Work function, mean nearest-neighbour distance, surface energy and net spin moment per atom of films that contain cadmium

The values in the table were obtained from PBEsol calculations in GPAW 26.7.0 and cover the work function, mean nearest-neighbour distance, surface energy and net spin moment per atom of 7 films that contain cadmium.

```
crystal	crystal structure	film	work function (eV)	mean nearest-neighbour distance (Å)	surface energy (J/m²)	net moment per atom (μB)
CdCoF4(010)	Cmmm	13.9 Å	5.317	2.0612	0.4	0.50
MnCdCoSi(110)	P4mm	5.8 Å	4.546	2.4210	1.7	0.85
CrCdTeS(11-20)	P3m1	5.7 Å	4.406	2.4303	0.3	0.67
Mn2CdSi(110)	P4/mmm	7.7 Å	4.502	2.4904	1.5	1.24
MnCdSeS(11-20)	R3m	5.7 Å	4.472	2.5061	0.7	1.01
CrCdTe2(010)	R3m	8.9 Å	4.671	2.6811	0.2	0.96
MnCdTe2(11-20)	P-3m1	8.3 Å	4.937	2.8218	0.2	1.25
```

On the whole, the mean nearest-neighbour distance was larger where the net spin moment per atom was larger, although the tendency was not strict. The tendency did not hold for Mn2CdSi(110) and CrCdTe2(010). Although the net spin moment per atom of Mn2CdSi(110) was larger (1.24 μB, compared with 0.96 μB), its mean nearest-neighbour distance came out smaller (2.4904 Å, compared with 2.6811 Å). In this set, the net spin moment per atom was largest for MnCdTe2(11-20), with 1.25 μB, and smallest for CdCoF4(010), with 0.50 μB.